All the values in the table below come from calculations, not measurements: PET-OMat-S in UPET 0.3.1 was used to work out the surface energy and mean nearest-neighbour distance of 19 films with (100) faces.

| crystal | crystal structure | film | surface energy (J/m²) | mean nearest-neighbour distance (Å) |
|---|---|---|---|---|
| SrCu2Sb2(100) | P4/nmm | 9.2 Å | 0.52 | 2.7394 |
| TiVO4(100) | Pmn2_1 | 5.6 Å | 0.30 | 1.8129 |
| SrNi2Ge2(100) | I4/mmm | 12.4 Å | 0.93 | 2.5116 |
| Ni3Pt2(100) | C2/m | 11.2 Å | 2.41 | 2.5103 |
| ZrHfO4(100) | P2_1 | 15.1 Å | 1.68 | 2.0741 |
| CrFe4(100) | C2/m | 17.2 Å | 2.76 | 2.4059 |
| ZrHfAl6(100) | I4mm | 6.0 Å | 1.61 | 2.8142 |
| ZnAl4Pt(100) | I422 | 12.3 Å | 0.92 | 2.5684 |
| YSc2InN4(100) | I-4m2 | 9.3 Å | 0.88 | 2.2313 |
| Cr2Al(100) | I4/mmm | 8.9 Å | 2.63 | 2.4345 |
| TaMnSi4(100) | C2/m | 11.7 Å | 1.36 | 2.4764 |
| YScO3(100) | Pnma | 5.7 Å | 1.21 | 2.0441 |
| CsCuO(100) | Cmcm | 11.8 Å | 0.20 | 2.2186 |
| Al3Co2(100) | C2/m | 3.7 Å | 1.31 | 2.3710 |
| ZrCuSiAs(100) | P4/nmm | 3.6 Å | 1.34 | 2.4899 |
| PdBi2(100) | I4/mmm | 6.7 Å | 0.46 | 2.8343 |
| GaInN2(100) | Pmn2_1 | 6.8 Å | 1.25 | 1.9587 |
| LiNiO2(100) | C2/m | 4.7 Å | 1.12 | 1.8532 |
| Y2Ni2Ge(100) | Immm | 8.2 Å | 1.26 | 2.5853 |

There is no clear link between the mean nearest-neighbour distance and the surface energy among these crystals. Of the crystals in the table, PdBi2(100) has the largest mean nearest-neighbour distance, at 2.8343 Å, and TiVO4(100) has the smallest, at 1.8129 Å.